Here are the calculated change in volume per atom and distance to the site's neighbours of 12 point defects in crystals that contain oxygen. Method: PET-OMat-S+D3(BJ), run in UPET.

```json
[
  {"crystal": "Lu4S5O", "crystal structure": "C2", "defect": "5% As", "change in volume (%)": 0.1, "mean distance to neighbours (Å)": 2.7624},
  {"crystal": "Sr2NiTeO6", "crystal structure": "I4/m", "defect": "Ca-doped, cell of 30 atoms", "change in volume (%)": -1.0, "mean distance to neighbours (Å)": 2.6254},
  {"crystal": "Si2GeSnO8", "crystal structure": "Pm", "defect": "12.5% F", "change in volume (%)": 13.4, "mean distance to neighbours (Å)": 2.1995},
  {"crystal": "SnPb3O6", "crystal structure": "R-3", "defect": "16.7% In", "change in volume (%)": -1.7, "mean distance to neighbours (Å)": 2.1949},
  {"crystal": "MgZnO2", "crystal structure": "Pmma", "defect": "In-doped, cell of 32 atoms", "change in volume (%)": 3.3, "mean distance to neighbours (Å)": 2.1613},
  {"crystal": "Al2Ga2GeO8", "crystal structure": "C2/m", "defect": "F-doped, cell of 26 atoms", "change in volume (%)": 1.9, "mean distance to neighbours (Å)": 2.1291},
  {"crystal": "Li4ZrTiO6", "crystal structure": "C2", "defect": "8.33% Mg", "change in volume (%)": 0.6, "mean distance to neighbours (Å)": 2.0995},
  {"crystal": "Ba3Ti2SnO9", "crystal structure": "Cmm2", "defect": "11.1% N", "change in volume (%)": 1.5, "mean distance to neighbours (Å)": 2.0935},
  {"crystal": "AlGaO3", "crystal structure": "Cm", "defect": "16.7% Sn", "change in volume (%)": 2.0, "mean distance to neighbours (Å)": 2.0709},
  {"crystal": "SrHfO3", "crystal structure": "Pnma", "defect": "12.5% Ta", "change in volume (%)": -0.4, "mean distance to neighbours (Å)": 2.0187},
  {"crystal": "ZnO", "crystal structure": "wurtzite", "defect": "4.17% Al", "change in volume (%)": -0.5, "mean distance to neighbours (Å)": 1.8017},
  {"crystal": "ZnBe3O4", "crystal structure": "I-42m", "defect": "Al-doped, +0.5% biaxial strain in the (001) plane, cell of 40 atoms", "change in volume (%)": 2.0, "mean distance to neighbours (Å)": 1.7718}
]
```

The change in volume per atom and the distance to the site's neighbours show no clear relation in this table. Of all crystals here, Si2GeSnO8 with 12.5% F has the largest change in volume per atom (13.4 %) and SnPb3O6 with 16.7% In the smallest change in volume per atom (−1.7 %).